Using GPAW at the PBEsol level, we computed the electron affinity, ionisation energy and band gap of 14 single layers. The table collects these results. Keep in mind that the geometries come from a PBE relaxation carried out beforehand.

| crystal | electron affinity (eV) | ionisation energy (eV) | band gap (eV) |
|---|---|---|---|
| Bi4Te3Se3 | 4.892 | 5.7 | 0.78 |
| CaSnO2 | 1.818 | 3.7 | 1.91 |
| LiScCl4 | 4.818 | 7.9 | 3.06 |
| Zr2Se3S | 5.325 | 5.7 | 0.38 |
| BiSb3Te4Se2 | 4.564 | 5.2 | 0.61 |
| Hf4Se5S3 | 5.099 | 5.7 | 0.64 |
| MgPbO2 | 2.117 | 4.5 | 2.42 |
| SnSe2 | 5.149 | 5.9 | 0.78 |
| SnPbO2 | 1.984 | 4.4 | 2.45 |
| AsN | 3.317 | 5.1 | 1.83 |
| PbBi2Te4 | 4.551 | 5.5 | 0.93 |
| Bi2S2O | 4.083 | 5.1 | 1.01 |
| WMoTe4 | 3.735 | 4.8 | 1.03 |
| Ge2TeS | 3.431 | 4.4 | 0.96 |

Compare the electron affinity with the band gap: where the first is larger, the second is usually smaller. The tendency does not hold for LiScCl4 and Ge2TeS. The electron affinity of LiScCl4 is larger, 4.818 eV against 3.431 eV, but its band gap, 3.06 eV, is larger than that of Ge2TeS, 0.96 eV. One more exception: the electron affinity is larger for SnSe2 (5.149 eV) than for BiSb3Te4Se2 (4.564 eV), but the band gap of SnSe2, 0.78 eV, is larger than the 0.61 eV found for BiSb3Te4Se2.